## A survey of lattice parameter a and Young's modulus in crystals of space group Pmn2_1 that contain phosphorus

The table summarizes MACE-MPA-0 results from MACE 0.3.16 for the lattice parameter a and Young's modulus of 11 crystals of space group Pmn2_1 that contain phosphorus.

| crystal | a (Å) | Young's modulus (GPa) |
|---|---|---|
| VMnP2 | 3.1166 | 203 |
| Ru2SbP | 3.1581 | 166 |
| Cr2AsP | 3.1796 | 228 |
| Mn2AsP | 3.1859 | 228 |
| Mo2AsP | 3.1983 | 290 |
| TaNbAsP | 3.3346 | 286 |
| Nb2AsP | 3.3485 | 258 |
| HfNb2MnP2 | 3.5252 | 170 |
| FeCo2WP2 | 3.5620 | 250 |
| Al2PCl | 3.6464 | 17 |
| InBAsP | 3.7334 | 74 |

Within this table, the Young's modulus and the lattice parameter a show no clear relation to each other. Among these crystals, Mo2AsP has the highest Young's modulus at 290 GPa, while Al2PCl has the lowest at 17 GPa.